# Density and elastic constant C12 across crystals that contain tellurium

SevenNet calculations with SevenNet-l3i5 gave the density and elastic constant C12 of the 16 crystals that contain tellurium set out in the table.

| crystal | density (g/cm³) | C12 (GPa) |
|---|---|---|
| NiMo6Te8 (R-3) | 7.87 | 37 |
| Mg2HgTe2Se (P3m1) | 4.92 | 27 |
| Mg3Ag2P2Te (P4/mmm) | 4.97 | 47 |
| Zn3TeO6 (R3) | 6.19 | 137 |
| ThPTe (P4/nmm) | 8.18 | 49 |
| ThTe (rock salt) | 9.46 | 10 |
| SnPb2TeSe2 (P-3m1) | 7.33 | 25 |
| LiSbTeSe (P3m1) | 5.31 | 24 |
| Sc6GaTe2 (P-62m) | 4.81 | 65 |
| NaBiTeO (P4/nmm) | 6.81 | 53 |
| Te3Se5 (Pm-3m) | 6.16 | 69 |
| YAgTeS (R3m) | 5.92 | 55 |
| SnTe2 (Fd-3m) | 5.84 | 14 |
| Ba2CuTe3 (P-6) | 4.13 | 39 |
| In3AgP2Te2 (P-4m2) | 5.23 | 24 |
| LaCeTa2Te2 (P4mm) | 8.37 | 71 |

Of the crystals listed, Zn3TeO6 has the highest elastic constant C12, at 137 GPa, whilst ThTe has the lowest, at 10 GPa. Sorting by elastic constant C12 does not bring the density into any recognisable order here.